Here are 17 crystals of space group I4_1/amd, and for each one we've got the elastic constant C12, longitudinal speed of sound, Debye temperature and volume per atom, computed with PET-OMat-S using UPET.

\begin{tabular}{lrrrr}
\hline
crystal & C12 (GPa) & longitudinal speed of sound (km/s) & elastic Debye temperature (K) & volume per atom (Å³) \\
\hline
HfNiN2 & 100 & 4.872 & 377.13 & 10.559 \\
SrAg2S2 & 15 & 3.444 & 202.56 & 24.495 \\
TaVC2 & 153 & 7.189 & 634.49 & 10.267 \\
YScN2 & 87 & 8.192 & 696.04 & 13.181 \\
Si2Sn & 26 & 5.468 & 360.19 & 25.079 \\
Co3Ni2Pt & 121 & 5.038 & 415.26 & 11.713 \\
HfCuN2 & 184 & 5.375 & 414.63 & 11.573 \\
MoB & 190 & 7.773 & 669.31 & 10.380 \\
ZrHfN2 & 117 & 6.367 & 519.33 & 11.895 \\
Si2Ge & 22 & 6.714 & 484.23 & 21.376 \\
TiSiS4 & 34 & 6.814 & 460.91 & 19.687 \\
MnB & 200 & 8.342 & 804.93 & 8.315 \\
TiB & 113 & 9.521 & 895.40 & 10.621 \\
HfCdN2 & 164 & 5.238 & 402.74 & 12.914 \\
ScCd2 & 51 & 3.493 & 198.05 & 22.010 \\
HfZnN2 & 191 & 5.547 & 445.76 & 11.599 \\
WB & 229 & 6.063 & 507.31 & 10.504 \\
\hline
\end{tabular}

The highest elastic constant C12 in the table belongs to WB, at 229 GPa, and the lowest to SrAg2S2, at 15 GPa. Crystals with a larger volume per atom mostly have a lower elastic constant C12. HfCdN2 and HfNiN2 don't follow the trend. The volume per atom of HfCdN2 is 12.914 Å³, that of HfNiN2 10.559 Å³, yet HfCdN2 has the higher elastic constant C12: 164 GPa against 100 GPa. HfZnN2 and TaVC2 don't follow it either: HfZnN2 has the larger volume per atom, 11.599 Å³ to 10.267 Å³ for TaVC2, but an elastic constant C12 of 191 GPa, which is higher than the 153 GPa of TaVC2. The 3 crystals that contain silicon have a mean elastic constant C12 of 27 GPa, the rest 137 GPa. If you only looked at volume per atom, you'd call TiB (10.621 Å³) and WB (10.504 Å³) alike. Their elastic constant C12 of 113 GPa and 229 GPa says otherwise.